## The lattice parameter a and density of crystals of the NiAs type

Here I collect 10 crystals of the NiAs type and give their lattice parameter a and density, each calculated with r2SCAN+D3(BJ) using VASP 6.6.1.

```json
[
  {"crystal": "GeC", "a (Å)": 3.04, "density (g/cm³)": 6.8},
  {"crystal": "GaS", "a (Å)": 3.56, "density (g/cm³)": 4.8},
  {"crystal": "AuSn", "a (Å)": 4.32, "density (g/cm³)": 11.7},
  {"crystal": "CdSe", "a (Å)": 4.00, "density (g/cm³)": 6.9},
  {"crystal": "CuSn", "a (Å)": 4.11, "density (g/cm³)": 8.3},
  {"crystal": "ZnSe", "a (Å)": 3.76, "density (g/cm³)": 6.4},
  {"crystal": "BeSe", "a (Å)": 3.49, "density (g/cm³)": 5.0},
  {"crystal": "GaTe", "a (Å)": 4.04, "density (g/cm³)": 6.6},
  {"crystal": "AsS", "a (Å)": 3.46, "density (g/cm³)": 4.8},
  {"crystal": "GaSe", "a (Å)": 3.76, "density (g/cm³)": 6.1}
]
```

Crystals with a higher density mostly have a larger lattice parameter a as well. The tendency does not hold for GeC and GaS. The density of GeC is 6.8 g/cm³ and that of GaS is 4.8 g/cm³, but the lattice parameter a of GeC, 3.04 Å, is smaller than the 3.56 Å of GaS. In density, GeC and CdSe are nearly twins (6.8 g/cm³ and 6.9 g/cm³). In lattice parameter a they are not, with 3.04 Å for GeC and 4.00 Å for CdSe. Of all the crystals here, AuSn has the largest lattice parameter a (4.32 Å), while GeC has the smallest (3.04 Å).